## Crystals that contain calcium: band gap and mean nearest-neighbour distance

The table lists band gap and mean nearest-neighbour distance for 11 crystals that contain calcium, calculated with r2SCAN+D4 in VASP.

\begin{tabular}{lrrr}
\hline
crystal & structure & band gap (eV) & mean nearest-neighbour distance (Å) \\
\hline
Ca3Ga & Fm-3m & 0.00 & 3.3898 \\
CaH2O2 & P-3m1 & 4.93 & 1.2455 \\
CaTl & CsCl type & 0.00 & 3.3336 \\
KCaF3 & cubic perovskite & 7.12 & 2.3931 \\
CsCaIBr2 & Pmma & 4.47 & 3.0956 \\
Ca2PI & R-3m & 1.95 & 2.9802 \\
CaCdBr4 & P2/m & 3.64 & 2.8204 \\
CaCd & CsCl type & 0.00 & 3.2941 \\
CaCdI4 & P2/m & 2.78 & 3.0448 \\
CaCO3 & R-3c & 5.75 & 1.5037 \\
CaMg2As2 & P-3m1 & 1.65 & 2.7197 \\
\hline
\end{tabular}

Crystals with a larger band gap tend to have a smaller mean nearest-neighbour distance. An exception is CsCaIBr2: its band gap is larger than that of CaMg2As2 (4.47 eV against 1.65 eV), but its mean nearest-neighbour distance is larger (3.0956 Å against 2.7197 Å). Likewise, KCaF3 has a larger band gap than CaH2O2 (7.12 eV and 4.93 eV), but a larger mean nearest-neighbour distance (2.3931 Å and 1.2455 Å). The mean nearest-neighbour distance is largest for Ca3Ga (3.3898 Å) and smallest for CaH2O2 (1.2455 Å).